## Calculated values of shear modulus and formation energy across crystals that contain arsenic

This table summarises the shear modulus and formation energy of 17 crystals that contain arsenic. Each value comes from a PET-OMat-S calculation run in UPET.

| crystal | shear modulus (GPa) | formation energy (eV/atom) |
|---|---|---|
| Sc4AsP3 (Pm-3m) | 57.38 | -1.460 |
| Sr4As3 (I-43d) | 16.96 | -1.084 |
| Zn3Al3As2PS3 (Cm) | 37.49 | -0.678 |
| HfNi4AsP (Cmmm) | 70.29 | -0.632 |
| Al6AsP5 (Pmm2) | 45.82 | -0.601 |
| Al2GaAsP2 (Cm) | 44.15 | -0.503 |
| Al8GaInAs10 (Cm) | 37.80 | -0.435 |
| Al5GaInAs7 (Cm) | 36.83 | -0.417 |
| CoPdAs (Pnma) | 46.84 | -0.311 |
| AlGa3SbAs3 (Pm) | 35.25 | -0.288 |
| CoNiAs2 (Pnnm) | 55.59 | -0.260 |
| Co8As3P (Pm) | 54.34 | -0.230 |
| Ga4In4Sb5AsP2 (Fmm2) | 25.50 | -0.141 |
| GaCoCuAs (Pmn2_1) | 43.40 | -0.104 |
| CrNiAs (Pmm2) | 21.07 | -0.078 |
| Cr3Si4As2 (C222) | 74.04 | -0.016 |
| In8As3N5 (Pm) | 31.38 | 0.082 |

No clear trend links the shear modulus to the formation energy across this set.